# Calculated maximum zone-centre phonon frequency without LO shift, formation energy, density and volume per atom for crystals of two elements

Scope: 8 crystals of two elements. Quantities: maximum zone-centre phonon frequency without LO shift, formation energy, density and volume per atom. All were calculated with PET-MAD-S 1.6 in UPET.

| crystal | structure | max. phonon at Γ, no LO shift (cm⁻¹) | formation energy (eV/atom) | density (g/cm³) | volume per atom (Å³) |
|---|---|---|---|---|---|
| Si5C3 | P-43m | 708.7 | 0.13 | 2.94 | 12.5 |
| Na2Se3 | Cmc2_1 | 253.8 | -0.79 | 3.78 | 24.8 |
| NbS | NiAs type | 377.7 | -1.10 | 6.62 | 15.7 |
| Zn5Sn | R32 | 201.6 | 0.08 | 6.96 | 17.7 |
| Ga3In5 | Pmmm | 132.9 | 0.09 | 7.00 | 23.2 |
| TaTe4 | P4/mcc | 167.7 | -0.29 | 7.58 | 30.3 |
| Mo3N2 | R-3m | 608.3 | -0.20 | 9.35 | 11.2 |
| ThBi | NiAs type | 122.5 | -0.71 | 10.34 | 35.4 |

Crystals with a larger volume per atom mostly have a lower maximum zone-centre phonon frequency without LO shift. The trend fails for Si5C3 and Mo3N2. Of the two, Si5C3 has the larger volume per atom, at 12.5 Å³ against 11.2 Å³. Yet its maximum zone-centre phonon frequency without LO shift of 708.7 cm⁻¹ is higher than the 608.3 cm⁻¹ of Mo3N2.